For 11 crystals that contain aluminium, the table gives the minimum optical phonon frequency and Debye temperature. These are calculated values, obtained with SevenNet-l3i5 in SevenNet. The mean atomic mass column is read off the formula of each crystal and was not calculated.

| crystal | min. optical phonon at Γ (cm⁻¹) | mean atomic mass (u) | elastic Debye temperature (K) |
|---|---|---|---|
| Ta3Nb3AlPt (R3) | 73 | 130 | 252.59 |
| Cs4NbAlBr12 (R-3m) | 14 | 89 | 87.90 |
| CsHf2AlS5O (Amm2) | 12 | 69 | 289.14 |
| AlGaCoPd (P4mm) | 67 | 66 | 301.09 |
| TiTaAl4 (Amm2) | 135 | 56 | 349.56 |
| Cr2AlAs (P2_1) | 95 | 51 | 426.58 |
| Al4GaBi3O12 (R3) | 75 | 50 | 478.00 |
| GaAlP2 (P-4m2) | 123 | 40 | 432.22 |
| ScAl3 (Cu3Au type) | 185 | 31 | 440.76 |
| Sc5AlN6 (P31m) | 170 | 28 | 569.20 |
| ScAl3O6 (R3) | 239 | 22 | 838.72 |

The minimum optical phonon frequency and the mean atomic mass tend to move in opposite directions: crystals with a higher minimum optical phonon frequency usually have a lower mean atomic mass. Ta3Nb3AlPt and CsHf2AlS5O go against the tendency. Although the minimum optical phonon frequency of Ta3Nb3AlPt is higher (73 cm⁻¹ versus 12 cm⁻¹), its mean atomic mass is higher than that of CsHf2AlS5O (130 u versus 69 u).

Compare also TiTaAl4 with Al4GaBi3O12: with 135 cm⁻¹ against 75 cm⁻¹, the minimum optical phonon frequency of TiTaAl4 is higher, and still the mean atomic mass of TiTaAl4 is higher, at 56 u against 50 u for Al4GaBi3O12. Splitting the table in two, we find a mean minimum optical phonon frequency of 198 cm⁻¹ for the 3 crystals that contain scandium and of 74 cm⁻¹ for the rest.